**Table of Young's modulus, elastic constant C13, longitudinal speed of sound and density for crystals that contain nickel**

Listed here are the Young's modulus, elastic constant C13, longitudinal speed of sound and density of 13 crystals that contain nickel. All values were obtained from CHGNet 0.3.0 calculations run in the chgnet package.

| crystal | structure | Young's modulus (GPa) | C13 (GPa) | longitudinal speed of sound (km/s) | density (g/cm³) |
|---|---|---|---|---|---|
| MgTi2NiO6 | R3 | 152.9 | 94 | 7.1 | 4.368 |
| MnNi2O3 | P-3m1 | 123.5 | 71 | 5.2 | 6.058 |
| ZrTiCoNiO6 | R3 | 105.9 | 79 | 5.7 | 5.256 |
| Cr3NiO6 | R3 | 144.3 | 103 | 6.4 | 5.109 |
| FeNi | P4/mmm | 79.0 | 104 | 4.1 | 8.499 |
| La2CdNiO6 | R-3 | 89.2 | 91 | 5.0 | 7.006 |
| Ti2FeNiO6 | R3 | 119.8 | 92 | 6.4 | 4.794 |
| TiNiO3 | R-3 | 148.1 | 102 | 6.7 | 4.946 |
| NiBiO3 | R3m | 106.0 | 46 | 4.0 | 8.555 |
| Y2ZnNiO6 | R-3 | 124.7 | 110 | 6.1 | 5.957 |
| Hf2FeNiO6 | R3 | 124.2 | 85 | 4.9 | 7.996 |
| InNi2PO6 | R3 | 141.2 | 124 | 6.4 | 5.948 |
| NiSi | P4/mmm | 115.2 | 153 | 5.9 | 6.467 |

The lowest Young's modulus is obtained for FeNi (79.0 GPa) and the highest Young's modulus for MgTi2NiO6 (152.9 GPa). On the whole, longitudinal speed of sound increases along with Young's modulus: where the Young's modulus is higher, the longitudinal speed of sound is usually higher too. An exception is found for Hf2FeNiO6 and ZrTiCoNiO6: Hf2FeNiO6 has the higher Young's modulus of the two (124.2 GPa against 105.9 GPa), yet its longitudinal speed of sound is lower (4.9 km/s against 5.7 km/s). A further exception is found for MnNi2O3 and NiSi: MnNi2O3 has the higher Young's modulus of the two (123.5 GPa against 115.2 GPa), yet its longitudinal speed of sound is lower (5.2 km/s against 5.9 km/s). A pair with nearly identical Young's modulus is ZrTiCoNiO6 and NiBiO3, at 105.9 GPa and 106.0 GPa. Their values of longitudinal speed of sound, 5.7 km/s and 4.0 km/s, are quite different. Calculations of this type do not establish that the crystals can be made, and a number of them exist only on paper.